The table below lists the minimum direct gap, electron affinity and ionisation energy of 8 films with (001) faces, all calculated with r2SCAN+D4 in VASP. Before these calculations, the crystal structures had been relaxed with PBEsol.

| crystal | crystal structure | film | minimum direct gap (eV) | electron affinity (eV) | ionisation energy (eV) |
|---|---|---|---|---|---|
| InS(001) | Pnnm | 5.9 Å | 1.25 | 4.7 | 5.633 |
| BaCl2(001) | – | 9 Å, Cl at the surface | 6.03 | 1.2 | 7.181 |
| Rb2KI3(001) | – | 10 Å, Rb at the surface | 4.72 | 1.0 | 5.686 |
| Al2O3(001) | C2/m | 10.9 Å | 3.52 | 3.4 | 6.903 |
| Cs2KI3(001) | – | 10 Å, Cs at the surface | 4.41 | 0.6 | 4.974 |
| SiO2(001) | P4_32_12 | 8.8 Å | 4.29 | 4.1 | 8.406 |
| KI(001) | – | 10 Å, K at the surface | 4.76 | 1.2 | 5.950 |
| KNa2I3(001) | – | 10 Å, Na at the surface | 4.26 | 2.2 | 6.411 |

Most of the time, the crystals whose electron affinity is larger are the ones whose minimum direct gap is smaller. BaCl2(001) and Cs2KI3(001) depart from this pattern. The electron affinity is larger for BaCl2(001) (1.2 eV) than for Cs2KI3(001) (0.6 eV), yet the minimum direct gap of BaCl2(001), at 6.03 eV, is larger than the 4.41 eV found for Cs2KI3(001). The minimum direct gap ranges from 1.25 eV for InS(001) up to 6.03 eV for BaCl2(001).